# Table of density of states near the Fermi level, distance to the site's neighbours and change in volume per atom for point defects in crystals that contain germanium

The table lists the density of states near the Fermi level, distance to the site's neighbours and change in volume per atom of 10 point defects in crystals that contain germanium, calculated with PBE in GPAW 26.7.0.

| crystal | crystal structure | defect | DOS within 0.4 eV of the Fermi level (states/eV per atom) | mean distance to neighbours (Å) | change in volume (%) |
|---|---|---|---|---|---|
| SiGe2Pb | R3m | 14.3% Ga | 0.167 | 2.48 | -2.74 |
| Ca2CdGe | Fmmm | 6.25% Hf | 0.452 | 3.36 | -2.09 |
| CaBe2Ge2 | P4/nmm | 25% Ga | 0.174 | 2.43 | -0.71 |
| Zr4Co7Ge6 | Im-3m | 25% Hf | 0.521 | 2.81 | -0.28 |
| SiGe4C5 | Cm | Al-doped, cell of 30 atoms | 0.070 | 2.01 | -0.08 |
| Ti4Si3Ge | P2/m | 8.33% Al, −1% biaxial strain in the (001) plane | 0.612 | 2.76 | 0.45 |
| Si2GeC | R3m | V-doped, cell of 28 atoms | 0.267 | 2.20 | 0.59 |
| WGe2 | I4/mmm | 11.1% Ta | 0.306 | 2.75 | 0.70 |
| ZrTiSi2Ge2 | P2 | 16.7% Hf | 0.367 | 2.85 | 0.96 |
| NiPtGe | I-4m2 | 20% Zn | 0.379 | 2.65 | 2.22 |

In most pairs of crystals, the one whose distance to the site's neighbours is larger also has the higher density of states near the Fermi level. Take SiGe2Pb with 14.3% Ga and V-doped Si2GeC. The distance to the site's neighbours of SiGe2Pb with 14.3% Ga is larger, 2.48 Å against 2.20 Å, but its density of states near the Fermi level, 0.167 states/eV per atom, is lower than that of V-doped Si2GeC, 0.267 states/eV per atom. Of all entries, the highest density of states near the Fermi level belongs to Ti4Si3Ge with 8.33% Al (0.612 states/eV per atom) and the lowest density of states near the Fermi level to Al-doped SiGe4C5 (0.070 states/eV per atom).